## The maximum shift of a host atom and defect formation energy of point defects in crystals that contain tin

Here are 10 point defects in crystals that contain tin, each with its maximum shift of a host atom and defect formation energy. None of these numbers is measured. They come from MACE-MPA-0+D3(BJ) calculations that I ran in MACE 0.3.16.

```
crystal    crystal structure                                                                  defect  max. shift of a host atom (Å)  defect formation energy (eV)
HfSnSe2S2               P3m1  Hf vacancy, −3.6% biaxial strain in the (0001) plane, cell of 23 atoms                           1.03                          6.54
SiSnC2                  P3m1                               C vacancy (site 4 of 6), cell of 35 atoms                           0.18                         −0.87
SnS2                  P6_3mc                                            Sn vacancy, cell of 23 atoms                           1.09                          2.06
Si5SnC6                 P3m1                                        H interstitial, cell of 49 atoms                           0.27                          0.55
Si2SnC3                 P3m1                              Si vacancy (site 2 of 2), cell of 23 atoms                           0.19                          5.59
Zn2SnO4               spinel                                     Zn-on-Sn antisite, cell of 28 atoms                           0.07                          2.89
GeSn3O8                 P2/m                              Sn vacancy (site 1 of 2), cell of 47 atoms                           0.14                         11.41
TiSnPb2O6               Amm2                               O vacancy (site 4 of 5), cell of 29 atoms                           0.36                          3.76
Sn2SeS3                P-3m1              Se-on-Sn antisite (next to 4 S and 2 Se), cell of 36 atoms                           0.06                          2.03
Ba2ZrSnO6              Fm-3m                                            Sn vacancy, cell of 39 atoms                           0.09                         10.86
```

The maximum shift of a host atom tells me little about the defect formation energy here. The two do not seem to be related in any clear way.